**Computed volume per atom and elastic constant C13 for crystals of two elements**

The volume per atom and elastic constant C13 of the 9 crystals of two elements in the following table are calculated values, obtained with MEAM as implemented in LAMMPS.

| crystal | structure | volume per atom (Å³) | C13 (GPa) |
|---|---|---|---|
| Al4Co | R-3m | 15.02 | 76.5 |
| ZrAg | P4/nmm | 19.97 | 87.7 |
| NiPd | WC type | 13.21 | 115.4 |
| Fe4Ni | R-3m | 11.65 | 116.8 |
| Ni2Pd | CdI2 type | 12.48 | 118.2 |
| FePd | WC type | 13.65 | 125.0 |
| Co2Cu | I4/mcm | 12.57 | 125.6 |
| CrCo3 | R-3m | 11.21 | 154.7 |
| Ni2Pd | I4/mmm | 12.37 | 154.8 |

At one end of the range stands ZrAg, whose volume per atom of 19.97 Å³ is the largest in the table, and at the other end CrCo3, with 11.21 Å³. There is a general tendency for the volume per atom to be smaller in crystals whose elastic constant C13 is higher. This is not without exceptions. Co2Cu, whose elastic constant C13 of 125.6 GPa is higher than that of Fe4Ni (116.8 GPa), has a volume per atom of 12.57 Å³, which is larger than the 11.65 Å³ of Fe4Ni.